Here we have 19 aluminium vacancies. For each one, the density of states near the Fermi level and maximum shift of a host atom were calculated with PBEsol in the unnamed plane-wave code.

| crystal | crystal structure | defect | DOS within 0.4 eV of the Fermi level (states/eV per atom) | max. shift of a host atom (Å) |
|---|---|---|---|---|
| Ti3Al2Mo | P-3m1 | Al vacancy, cell of 53 atoms | 0.65 | 0.306 |
| Al8Mo3 | C2/m | Al vacancy (site 1 of 4), cell of 32 atoms | 0.37 | 0.272 |
| Al3In | I4/mmm | Al vacancy (site 1 of 2), cell of 35 atoms | 0.44 | 0.223 |
| AlP | NiAs type | Al vacancy, cell of 71 atoms | 0.28 | 0.203 |
| Al3Pt2 | P-3m1 | Al vacancy (11-fold site), −0.8% biaxial strain in the (0001) plane, cell of 29 atoms | 0.26 | 0.171 |
| TiNbAl12W2 | I4/mmm | Al vacancy (next to 8 Al, 1 Nb, 1 Ti and 2 W), cell of 31 atoms | 0.32 | 0.145 |
| AlCo2 | P-3m1 | Al vacancy, cell of 35 atoms | 1.05 | 0.131 |
| Ti3Al8W | Amm2 | Al vacancy (next to 8 Al, 2 Ti and 2 W), cell of 35 atoms | 0.52 | 0.108 |
| Al4CoCu2Ir | Cmm2 | Al vacancy (site 3 of 3), cell of 31 atoms | 0.27 | 0.097 |
| Al6CoRh2Ru3 | Cmmm | Al vacancy (14-fold site), cell of 35 atoms | 0.63 | 0.091 |
| Al5Cu | P-3m1 | Al vacancy (site 2 of 5), cell of 47 atoms | 0.38 | 0.090 |
| Ta2NbAl12W | Pmmm | Al vacancy (site 5 of 6), cell of 31 atoms | 0.24 | 0.076 |
| AlRu | CsCl type | Al vacancy, cell of 31 atoms | 0.83 | 0.068 |
| TaNbAl6 | Cmmm | Al vacancy (site 1 of 3), −0.75% biaxial strain in the (010) plane, cell of 31 atoms | 0.29 | 0.060 |
| Ti4Al5Ag | P4/mmm | Al vacancy (site 1 of 3), cell of 39 atoms | 0.74 | 0.059 |
| AlAs | rock salt | Al vacancy, cell of 53 atoms | 0.40 | 0.057 |
| Al4CuPt | R-3m | Al vacancy (4-fold site), cell of 23 atoms | 0.33 | 0.046 |
| ZrAl3 | I4/mmm | Al vacancy (site 3 of 3), cell of 39 atoms | 0.30 | 0.044 |
| Al4CoNi3 | Im-3m | Al vacancy, cell of 31 atoms | 0.53 | 0.036 |

Now compare the maximum shift of a host atom with the density of states near the Fermi level. In this table there is no clear relation between them. Look at the 3 crystals that contain niobium. On average their density of states near the Fermi level is 0.28 states/eV per atom. For the rest it is 0.50 states/eV per atom. The Al vacancy in AlCo2 has the highest density of states near the Fermi level here, 1.05 states/eV per atom. The Al vacancy in Ta2NbAl12W has the lowest, 0.24 states/eV per atom.